For this exercise I calculated the volume per atom, maximum atomic spin moment and band gap on the k-point mesh of 8 crystals of space group P2_1/m with PBE+U, running VASP, and collected the results in the table below. Gaps under 0.1 eV are given as zero. Unlike the other columns, the mean atomic mass needs no calculation beyond the formula.

```
crystal     volume per atom (Å³)  max. spin moment of an atom (μB)  gap on the k-point mesh (eV)  mean atomic mass (u)
Gd2Ag2Ge3                   21.1                              6.95                           0.0                 106.9
Cs2NaVO4                    20.5                              0.00                           4.0                  50.5
FeSnP2O8                    12.8                              3.76                           1.6                  30.4
Eu3NiAgPd                   26.9                              6.77                           0.0                 121.5
SrV3O8                      13.7                              1.01                           1.9                  30.7
V3AgO8                      13.2                              0.00                           1.2                  32.4
GdIn4Ir                     23.6                              6.93                           0.0                 134.8
Nb2NiPb2O8                  17.0                              1.77                           2.8                  60.5
```

Crystals with a larger band gap on the k-point mesh mostly have a smaller maximum atomic spin moment. Compare Nb2NiPb2O8 with V3AgO8: with band gap on the k-point mesh values of 2.8 eV and 1.2 eV, the band gap on the k-point mesh of Nb2NiPb2O8 is larger. Its maximum atomic spin moment, however, is larger, at 1.77 μB against 0.00 μB. The 5 crystals that contain oxygen have a mean band gap on the k-point mesh of 2.3 eV. For the others the mean is 0.0 eV.